## C-axis Drude plasma energy, product of resistivity and mean free path, mean nearest-neighbour distance and maximum zone-centre phonon frequency without LO shift of crystals that contain nickel

The table lists c-axis Drude plasma energy, product of resistivity and mean free path, mean nearest-neighbour distance and maximum zone-centre phonon frequency without LO shift for 18 crystals that contain nickel, calculated with r2SCAN in the unnamed code.

```
crystal    structure  c-axis Drude plasma energy (eV)  resistivity × mean free path (×10⁻¹⁶ Ω m²)  mean nearest-neighbour distance (Å)  max. phonon at Γ, no LO shift (cm⁻¹)
CoNiSn2       P4/mmm                            4.374                                        11.1                                 2.70                                186.93
InNi2Au       P4/mmm                            4.217                                        22.5                                 2.69                                221.73
Hf2Ni         I4/mcm                            2.203                                        31.3                                 2.68                                212.26
In2Ni         P4/mmm                            6.715                                         9.7                                 2.67                                211.76
NiIr3         P4/mmm                            7.258                                         4.9                                 2.61                                252.26
NiCu2Ag       I4/mmm                            6.401                                         9.4                                 2.59                                242.01
NiCu2Pt       I4/mmm                            5.427                                         7.4                                 2.58                                247.56
NiIrRu2         P3m1                            6.278                                         6.0                                 2.57                                268.40
NiRu          P4/mmm                            7.283                                         4.5                                 2.57                                235.71
NiRu            R-3m                            6.889                                         4.7                                 2.57                                237.38
NiRhRu2         P3m1                            6.095                                         5.6                                 2.56                                273.59
NiCuSn          P3m1                            6.444                                         8.4                                 2.52                                223.36
NiCuRu          P3m1                            5.366                                         6.2                                 2.51                                273.21
Al3CoNiRu       P4mm                            3.441                                        16.2                                 2.50                                407.19
AlNi       CsCl type                            7.214                                         7.3                                 2.48                                309.10
AlNiRh          P3m1                            3.652                                         9.0                                 2.47                                391.52
HfNiRuSi2      I-4m2                            5.835                                        12.8                                 2.43                                543.21
CoNiSi4       P4/mmm                            5.503                                        14.6                                 2.30                                437.64
```

The largest product of resistivity and mean free path is found for Hf2Ni and the smallest product of resistivity and mean free path for NiRu (P4/mmm), at 31.3 ×10⁻¹⁶ Ω m² and 4.5 ×10⁻¹⁶ Ω m². The product of resistivity and mean free path and the c-axis Drude plasma energy largely run against each other: a larger product of resistivity and mean free path usually comes with a lower c-axis Drude plasma energy. The trend does not hold for In2Ni and NiCuRu. With 9.7 ×10⁻¹⁶ Ω m² against 6.2 ×10⁻¹⁶ Ω m², the product of resistivity and mean free path of In2Ni is larger, while its c-axis Drude plasma energy, 6.715 eV against 5.366 eV, is higher. A further deviation concerns CoNiSi4 and AlNiRh. Although CoNiSi4 has the larger product of resistivity and mean free path (14.6 ×10⁻¹⁶ Ω m², compared with 9.0 ×10⁻¹⁶ Ω m² for AlNiRh), its c-axis Drude plasma energy is higher, at 5.503 eV compared with 3.652 eV for AlNiRh.